Point defects in crystals that contain titanium: calculated gap between filled and empty levels and maximum atomic spin moment

Using LDA in VASP, we computed the gap between filled and empty levels and maximum atomic spin moment of 7 point defects in crystals that contain titanium. The table summarizes what came out. Structural relaxation was done separately, with r2SCAN, ahead of the calculations reported here.

| crystal | crystal structure | defect | gap between filled and empty levels (eV) | max. spin moment of an atom (μB) |
|---|---|---|---|---|
| Zr2HfTiO8 | I-42m | Nb-doped, cell of 60 atoms | 0.407 | 0.718 |
| Zr3TiO8 | P-43m | Bi-doped, cell of 48 atoms | 0.209 | 0.195 |
| TiO2 | rutile | 25% La | 0.097 | 0.553 |
| HfTiO4 | Pmc2_1 | Hf interstitial, cell of 25 atoms | 0.036 | 0.117 |
| PbTiO3 | P4mm | Rh-doped, cell of 40 atoms | 0.000 | 0.684 |
| MgTiO3 | – | Ti-on-Mg antisite, sheet, cell of 30 atoms | 0.000 | 0.816 |
| SrTiO3 | I4/mcm | Ir-doped, cell of 40 atoms | 0.000 | 0.537 |

In this table, maximum atomic spin moment and gap between filled and empty levels show no clear relation to each other.